### Density of states near the Fermi level, mean nearest-neighbour distance and work function for films with (001) faces that contain platinum

These are my PBE results from VASP for 14 films with (001) faces that contain platinum, listing the density of states near the Fermi level, mean nearest-neighbour distance and work function of each.

\begin{tabular}{lrrrrr}
\hline
crystal & crystal structure & film & DOS within 0.2 eV of the Fermi level (states/eV per atom) & mean nearest-neighbour distance (Å) & work function (eV) \\
\hline
Co2PtIrSi4(001) & – & 9 Å, Pt at the surface & 0.438 & 2.3687 & 4.8 \\
PdPtSi2(001) & P2\_1/m & 6.1 Å & 0.623 & 2.4374 & 4.6 \\
Fe2Ni2Pt(001) & – & 13 Å, Pt at the surface & 0.939 & 2.5007 & 4.9 \\
AlPt(001) & P2\_13 & 4.9 Å & 0.397 & 2.5217 & 4.7 \\
Al3Pt4Si(001) & – & 10 Å, Si at the surface & 0.370 & 2.5349 & 4.8 \\
PdPtTe2(001) & C2/m & 13.6 Å & 0.644 & 2.5926 & 4.8 \\
Fe2NiPt3(001) & P2/m & 13.2 Å & 1.031 & 2.6410 & 5.1 \\
Zr2NiPt(001) & – & 8 Å, Pt at the surface & 0.910 & 2.6778 & 4.2 \\
VPt2(001) & Immm & 16.8 Å & 1.051 & 2.6993 & 5.2 \\
Pt2Ir(001) & Immm & 12.5 Å & 1.848 & 2.7043 & 5.4 \\
BaPtAs(001) & P2\_13 & 10.2 Å & 0.448 & 2.7130 & 3.2 \\
PtBi2(001) & Pa-3 & 10.3 Å & 0.447 & 2.7647 & 4.1 \\
Pd2Pt(001) & I4/mmm & 11.9 Å & 2.097 & 2.7732 & 5.1 \\
Pt(001) & fcc & 9.9 Å & 1.860 & 2.7757 & 5.7 \\
\hline
\end{tabular}

I get the highest density of states near the Fermi level for Pd2Pt(001), 2.097 states/eV per atom, and the lowest density of states near the Fermi level for Al3Pt4Si(001), 0.370 states/eV per atom. As a rough trend, the entries with a higher density of states near the Fermi level also have a larger work function. One case that doesn't fit is Zr2NiPt(001) compared with Co2PtIrSi4(001). The density of states near the Fermi level of Zr2NiPt(001) is 0.910 states/eV per atom and that of Co2PtIrSi4(001) is 0.438 states/eV per atom, but the work function of Zr2NiPt(001) (4.2 eV) is smaller than the 4.8 eV of Co2PtIrSi4(001). A further case is BaPtAs(001) against Al3Pt4Si(001). Although BaPtAs(001) has the higher density of states near the Fermi level (0.448 states/eV per atom vs. 0.370 states/eV per atom), the work function of BaPtAs(001) is smaller than that of Al3Pt4Si(001), 3.2 eV vs. 4.8 eV. Taking only the 3 crystals that contain silicon, the average density of states near the Fermi level is 0.477 states/eV per atom. The remaining crystals average 1.061 states/eV per atom.